Single layers: calculated ionisation energy, band gap and electron affinity

For 11 single layers we collect here the ionisation energy, band gap and electron affinity, obtained from calculations with rSCAN in GPAW. Before these calculations, all structures were relaxed with rev-vdW-DF2.

| crystal | ionisation energy (eV) | band gap (eV) | electron affinity (eV) |
|---|---|---|---|
| BN | 6.121 | 5.2 | 0.887 |
| PbI2 | 6.647 | 2.9 | 3.711 |
| GeC | 5.069 | 2.3 | 2.756 |
| GeS | 5.311 | 2.0 | 3.330 |
| WSe2 | 5.333 | 1.7 | 3.604 |
| Ge2PBr | 5.741 | 1.4 | 4.315 |
| Ge6Sn2Se5S3 | 4.894 | 1.3 | 3.631 |
| WTe2 | 4.857 | 1.2 | 3.632 |
| WMoTe4 | 4.959 | 1.2 | 3.771 |
| MoTe2 | 5.062 | 1.2 | 3.897 |
| BP | 5.331 | 1.1 | 4.268 |

Of the crystals in the table, Ge2PBr has the largest electron affinity, at 4.315 eV, and BN the smallest, at 0.887 eV. There is a general tendency for the electron affinity to be smaller where the band gap is larger. One exception is PbI2: its band gap of 2.9 eV is larger than that of WSe2 (1.7 eV), but its electron affinity, 3.711 eV, is larger than the 3.604 eV of WSe2. The same kind of deviation appears for Ge2PBr relative to WTe2. Here Ge2PBr has the larger band gap, 1.4 eV against 1.2 eV, and yet an electron affinity of 4.315 eV, which is larger than the value of 3.632 eV for WTe2.